I calculated the density, Poisson's ratio, transverse speed of sound and shear modulus of 17 crystals of space group P-3m1 with SevenNet-l3i5, using SevenNet 0.13.0, and collect the results in the table below.

| crystal | density (g/cm³) | Poisson's ratio | transverse speed of sound (km/s) | shear modulus (GPa) |
|---|---|---|---|---|
| PdPtTe2 | 10.3 | 0.445 | 1.05 | 11.5 |
| CrMo3N4 | 8.3 | 0.425 | 2.58 | 55.1 |
| MnCdS2 | 4.9 | 0.423 | 1.53 | 11.5 |
| Mn9AgIr2N3 | 9.4 | 0.390 | 2.40 | 54.5 |
| Ag3Bi2SbS6 | 6.6 | 0.389 | 1.50 | 14.7 |
| TiMoN2 | 7.0 | 0.358 | 3.46 | 84.3 |
| Cr3NiBi4 | 9.5 | 0.357 | 1.41 | 18.9 |
| NaLiTi4O6 | 4.4 | 0.350 | 3.08 | 42.0 |
| Ni2Pd | 9.8 | 0.336 | 2.56 | 64.2 |
| HfTiVN3 | 8.8 | 0.335 | 3.36 | 99.8 |
| CrCoTe2 | 7.7 | 0.334 | 2.01 | 31.1 |
| HfMo2C3 | 10.2 | 0.324 | 3.52 | 126.1 |
| YScAl2O6 | 4.2 | 0.295 | 4.52 | 85.1 |
| ZrAlWC | 8.4 | 0.282 | 2.52 | 53.7 |
| Ba3SrMn4O12 | 5.7 | 0.264 | 3.19 | 58.4 |
| La3Al2GaO9 | 6.7 | 0.262 | 4.00 | 106.6 |
| YSc2N3 | 4.8 | 0.218 | 5.01 | 121.3 |

On the whole, the transverse speed of sound rises with the shear modulus: where the shear modulus is higher, the transverse speed of sound is mostly higher too. The trend breaks down for Mn9AgIr2N3 relative to NaLiTi4O6. Its shear modulus is higher, at 54.5 GPa against 42.0 GPa, but its transverse speed of sound is lower, at 2.40 km/s against 3.08 km/s.

The transverse speed of sound ranges from 1.05 km/s for PdPtTe2 to 5.01 km/s for YSc2N3. The 4 crystals that contain oxygen have a mean transverse speed of sound of 3.70 km/s, compared with 2.53 km/s for the remaining ones.